# Crystals that contain scandium: bulk modulus and band gap

For 7 crystals that contain scandium, we calculated bulk modulus and band gap with PBEsol, using GPAW 26.7.0. The results are given in the following table.

```
crystal             bulk modulus (GPa)  band gap (eV)
Y3ScCu4 (Im-3m)                   81.5            0.0
LaScO3 (P-6m2)                   116.7            1.5
YScTa2O8 (P2)                    132.6            4.1
ScPd3 (Cu3Au type)               169.0            0.0
ScInN2 (R-3m)                    198.3            1.8
ScAlN2 (P4/mmm)                  228.2            0.6
ScHfB4 (Immm)                    234.6            0.0
```

At the upper end of the bulk modulus column stands ScHfB4 with 234.6 GPa. At the lower end stands Y3ScCu4 with 81.5 GPa. Comparing the band gap with the bulk modulus across the table reveals no consistent pattern.